## Films that contain arsenic and their calculated band gap and electron affinity

This table gives the band gap and electron affinity of 10 films that contain arsenic, as obtained from PBE calculations carried out in Quantum ESPRESSO.

| crystal | crystal structure | film | band gap (eV) | electron affinity (eV) |
|---|---|---|---|---|
| GaInAsP(010) | Pmc2_1 | 7.2 Å | 1.08 | 3.8 |
| AlGa4SbAs4(100) | Imm2 | 4.1 Å | 0.99 | 3.9 |
| Al5GaAs4P2(010) | Cm | 18.0 Å | 0.99 | 4.3 |
| In5Sb3As2(100) | I-4m2 | 4.6 Å | 0.87 | 4.0 |
| B4AsPN2(11-20) | R3m | 5.9 Å | 0.85 | 4.2 |
| In5Sb2As2P(11-20) | R3m | 8.9 Å | 0.78 | 4.0 |
| CdAs(001) | Pbca | 8.2 Å | 0.67 | 3.9 |
| Al3GaSb3As(11-20) | R3m | 10.8 Å | 0.59 | 4.2 |
| K4BeAsP(11-20) | R3m | 11.3 Å | 0.54 | 2.1 |
| In5Sb4As(100) | I-4m2 | 7.0 Å | 0.32 | 4.3 |

For these crystals, the band gap and the electron affinity appear to vary independently of each other.